## Table of effective hole mass, effective electron mass and volume per atom for crystals that contain sulfur

Listed here are the effective hole mass, effective electron mass and volume per atom of 11 crystals that contain sulfur, each value calculated with PBE+D3(BJ) in VASP.

| crystal | hole mass (mₑ) | electron mass (mₑ) | volume per atom (Å³) |
|---|---|---|---|
| WMo3SeS7 (P3m1) | 0.94 | 0.678 | 17.589 |
| Mo2TeSe2S (P2_1/m) | 1.14 | 0.606 | 20.695 |
| PtSn3Se3S5 (Pm) | 0.57 | 0.567 | 22.290 |
| Hf3SnS8 (P-3m1) | 0.73 | 0.509 | 21.786 |
| W4Se7S (R3m) | 0.81 | 0.493 | 19.591 |
| Bi3SbS4Br4 (Pm) | 1.03 | 0.386 | 26.651 |
| SnSeS (P2_1/m) | 0.50 | 0.303 | 24.089 |
| Ga4Se3S (P3m1) | 0.26 | 0.135 | 23.692 |
| Zn4Te2SeS (P3m1) | 0.23 | 0.114 | 24.588 |
| In6TeSe3S2 (Cm) | 0.17 | 0.090 | 29.403 |
| ZnHgS2 (P3m1) | 0.20 | 0.075 | 22.511 |

The volume per atom and the effective electron mass tend to move in opposite directions, with some exceptions. The tendency does not hold for Bi3SbS4Br4 and ZnHgS2. The volume per atom of Bi3SbS4Br4 is larger (26.651 Å³ against 22.511 Å³), but its effective electron mass (0.386 mₑ) is larger than that of ZnHgS2 (0.075 mₑ). The volume per atom ranges from 17.589 Å³ for WMo3SeS7 to 29.403 Å³ for In6TeSe3S2. In volume per atom, PtSn3Se3S5 and ZnHgS2 are almost equal, at 22.290 Å³ and 22.511 Å³. In effective electron mass they are not, at 0.567 mₑ and 0.075 mₑ.